Work function and density of states near the Fermi level of films with (111) faces

We calculate the work function and density of states near the Fermi level of 9 films with (111) faces. We use PBE and run the calculations in Quantum ESPRESSO. The table below shows the results. The geometries are those relaxed with PBEsol, not with the method used for the values.

```
crystal         crystal structure                     film  work function (eV)  DOS within 0.2 eV of the Fermi level (states/eV per atom)
Pd(111)                       fcc                   11.2 Å                5.22                                                       2.19
Ir(111)                       fcc                    6.6 Å                5.36                                                       1.26
Fe3Ni2Pt3(111)                  –   8 Å, Pt at the surface                5.21                                                       0.80
LaInPb2(111)                    –   8 Å, Pb at the surface                3.61                                                       0.50
YSn3(111)              Cu3Au type                    8.1 Å                3.99                                                       0.50
Rh2P(111)            antifluorite                   15.8 Å                4.69                                                       0.38
Al3Ag(111)             Cu3Au type                    7.0 Å                4.13                                                       0.37
Au(111)                         –  12 Å, Au at the surface                5.17                                                       0.30
In2Cu3(111)                     –  10 Å, In at the surface                3.12                                                       0.29
```

In2Cu3(111) shows the smallest work function, 3.12 eV. Ir(111) shows the largest, 5.36 eV. As a rule, a higher density of states near the Fermi level comes with a larger work function. The rule is a tendency, not a law. Au(111) has a density of states near the Fermi level of 0.30 states/eV per atom and a work function of 5.17 eV. LaInPb2(111) has a higher density of states near the Fermi level, 0.50 states/eV per atom. Its work function, 3.61 eV, is nonetheless smaller. This pair goes against the trend.